Below are formation energy, density and density of states near the Fermi level for 9 crystals that contain niobium. Every value is a calculated result. The calculations used PBEsol and were run in SIESTA 5.4.2.

```
crystal	structure	formation energy (eV/atom)	density (g/cm³)	DOS within 0.2 eV of the Fermi level (states/eV per atom)
Nb3Au2	I4/mmm	-0.1815	12.91	0.684
NbNi3	Pmmn	-0.3426	9.37	0.654
NbMoAs4	Cm	-0.4019	7.73	0.474
ScNbH2	Pmmm	-0.4335	5.13	0.461
TaNb2N3	Immm	-1.3582	10.66	0.451
Ta3NbSi4	Pmmm	-0.3369	10.06	0.422
NbAlSe2O2	Cmmm	-1.5339	5.58	0.407
Nb2AlC	P6_3/mmc	-0.6050	6.48	0.395
NbMo2Si6	C222	-0.6002	6.13	0.282
```

Sorting by formation energy gives a rough picture of the density of states near the Fermi level. Crystals with a higher formation energy mostly also have a higher density of states near the Fermi level. Compare Ta3NbSi4 with NbMoAs4. The formation energy is -0.3369 eV/atom for Ta3NbSi4 and -0.4019 eV/atom for NbMoAs4, so it is higher for Ta3NbSi4. The density of states near the Fermi level is 0.422 states/eV per atom for Ta3NbSi4 and 0.474 states/eV per atom for NbMoAs4, which is lower for Ta3NbSi4. For NbNi3 the formation energy is -0.3426 eV/atom, and for Ta3NbSi4 it is -0.3369 eV/atom. These are close. The density of states near the Fermi level is 0.654 states/eV per atom and 0.422 states/eV per atom, which is a clear difference.